Computed values of band gaps, crystals that contain rubidium

For 6 crystals that contain rubidium, we calculated the band gaps with PBEsol0, using VASP. The results are collected in the following table. All calculations start from structures relaxed beforehand with PBE. Keep in mind that the mean atomic mass comes from the chemical formula, not from the calculations.

```
crystal,structure,band gap (eV),mean atomic mass (u)
RbNiI3,P6_3/mmc,2.954,104.97
RbMnF3,cubic perovskite,4.804,39.48
Rb4SnO4,P-1,4.324,58.29
RbNiCl3,P6_3/mmc,4.681,50.10
Rb4SnS4,P-43m,3.654,65.42
RbBiO2,C2/c,3.819,81.61
```

The band gap is largest for RbMnF3 (4.804 eV) and smallest for RbNiI3 (2.954 eV). In most cases, the crystal with the higher mean atomic mass has the smaller band gap. An exception: RbBiO2 has a mean atomic mass of 81.61 u and Rb4SnS4 one of 65.42 u, so the mean atomic mass of RbBiO2 is higher. Even so, the band gap of RbBiO2 (3.819 eV) is larger than that of Rb4SnS4 (3.654 eV).